## Computed volume per atom and formation energy for a set of crystals of space group P-3m1

This entry collects the volume per atom and formation energy of 15 crystals of space group P-3m1. The values are results of r2SCAN calculations performed with GPAW.

| crystal | volume per atom (Å³) | formation energy (eV/atom) |
|---|---|---|
| Rb2PtGe2 | 42.115 | -0.126 |
| CsLi3S2 | 32.724 | -1.169 |
| NaAgCl2 | 21.639 | -1.359 |
| SrCu2As2 | 20.718 | -0.501 |
| AlInAs2 | 20.689 | -0.183 |
| Cd3SeO2 | 15.997 | -0.898 |
| K3MgCd2F9 | 15.285 | -2.967 |
| In4NiCu7 | 14.572 | 0.006 |
| Al3Co | 14.006 | -0.101 |
| Mg3SeO2 | 12.758 | -2.108 |
| Zr2CN | 12.552 | -1.536 |
| Hf2TiC3 | 11.784 | -1.059 |
| Hf4Mo2CN5 | 11.215 | -1.095 |
| Ta2WC3 | 10.852 | -0.408 |
| HfTiTaN3 | 10.634 | -1.583 |

Of the crystals in the table, Rb2PtGe2 has the largest volume per atom, at 42.115 Å³, and HfTiTaN3 the smallest, at 10.634 Å³. No clear relation between the formation energy and the volume per atom can be discerned in this table. Taking separately the 4 crystals that contain carbon, one obtains a mean volume per atom of 11.601 Å³. The remaining crystals give 20.103 Å³.